The table lists the surface energy, work function and density of states near the Fermi level of 10 films with (100) faces, calculated with PBE in VASP 6.6.1.

```
crystal,crystal structure,film,surface energy (J/m²),work function (eV),DOS within 0.2 eV of the Fermi level (states/eV per atom)
ZrHf5N6(100),C2/m,4.8 Å,2.848,3.7,0.654
Hf4CdPt(100),C2/m,11.5 Å,2.519,4.2,1.244
ScNbB2(100),Pmn2_1,4.7 Å,2.454,3.5,0.533
HfSi(100),Pnma,6.9 Å,2.392,2.9,0.494
ZrTiN2(100),Pmmn,7.7 Å,2.346,3.5,0.420
Fe2CoNi3(100),C2,4.1 Å,1.990,4.9,1.107
TaAl2Ni(100),I-4m2,5.7 Å,1.945,4.3,0.736
NbReSi4(100),C2/m,7.9 Å,1.907,4.8,0.573
ZrCuSiAs(100),P4/nmm,5.5 Å,1.667,4.6,0.646
NiPtGe2(100),Pmn2_1,3.6 Å,0.864,4.9,0.430
```

Grouping the crystals helps here: the 3 that contain nickel have a mean work function of 4.7 eV, the rest a mean of 3.9 eV. On the whole, the work function is smaller where the surface energy is higher. ZrHf5N6(100) goes against this tendency. Its surface energy is higher than that of HfSi(100) (2.848 J/m² against 2.392 J/m²), yet its work function, 3.7 eV, is larger than the 2.9 eV of HfSi(100).